### Calculated effective electron mass and minimum direct gap of crystals of two elements

For 9 crystals of two elements I calculated the effective electron mass and minimum direct gap with mBJ, using VASP, and the following table sets out the results. The crystal structures had been relaxed beforehand with a different method, PBEsol. One column differs from the others: the mean atomic mass is given by the formula, not by the calculations.

```
crystal  structure  electron mass (mₑ)  mean atomic mass (u)  minimum direct gap (eV)
Sb3N5         Cmcm                0.13                  54.4                     1.17
BAs       wurtzite                0.33                  42.9                     2.75
SiC           P3m1                0.39                  20.0                     3.87
SiO2        rutile                0.45                  20.0                     6.84
SiO2        P3_221                0.57                  20.0                     8.60
SiO2      P4_32_12                0.63                  20.0                     8.70
Cs2S          Pnma                0.66                  99.3                     3.83
ZrO2      P4_2/nmc                0.98                  41.1                     5.10
TiO2      P4_2/nmc                1.05                  26.6                     3.51
```

Of the crystals in the table, SiO2 (P4_32_12) has the largest minimum direct gap (8.70 eV) and Sb3N5 the smallest (1.17 eV). If I compare two crystals from the table, the one with the higher mean atomic mass more often than not has the smaller minimum direct gap.

I would point to Cs2S and BAs as a case that goes against this. Although Cs2S has the higher mean atomic mass (99.3 u, compared with 42.9 u), its minimum direct gap (3.83 eV) is larger than that of BAs (2.75 eV). The mean minimum direct gap is 7.00 eV for the 4 crystals that contain silicon and 3.27 eV for all others.